## On the density of states near the Fermi level, net spin moment per atom and work function of films with (110) faces that contain nickel

For 8 films with (110) faces that contain nickel, the density of states near the Fermi level, net spin moment per atom and work function were calculated with PBE in SIESTA 5.4.2, and the results are collected in the following table. The structures used here had previously been relaxed with PBEsol.

```
crystal       crystal structure                    film  DOS within 0.2 eV of the Fermi level (states/eV per atom)  net moment per atom (μB)  work function (eV)
CoNiPd2(110)                  –  8 Å, Co at the surface                                                        1.6                       0.9                 4.6
MnNi2Sn(110)            Heusler                   8.4 Å                                                        0.6                       1.1                 4.2
Fe2NiSi(110)              F-43m                   5.9 Å                                                        0.7                       1.2                 4.6
Mn2CoNi(110)             P4/mmm                   4.0 Å                                                        1.2                       2.2                 4.4
Ni(110)                     fcc                   4.9 Å                                                        2.0                       0.7                 4.2
Co2NiPd(110)               Pmmm                   8.3 Å                                                        1.2                       1.2                 4.9
Ni2Cu3(110)              I4/mmm                   3.5 Å                                                        1.2                       0.2                 4.7
FeNi(110)                P4/mmm                   3.4 Å                                                        1.3                       1.8                 4.3
```

Within this set of crystals, the density of states near the Fermi level shows no evident dependence on the net spin moment per atom. Among the crystals listed, Ni(110) has the highest density of states near the Fermi level, at 2.0 states/eV per atom, whereas the lowest density of states near the Fermi level, 0.6 states/eV per atom, belongs to MnNi2Sn(110).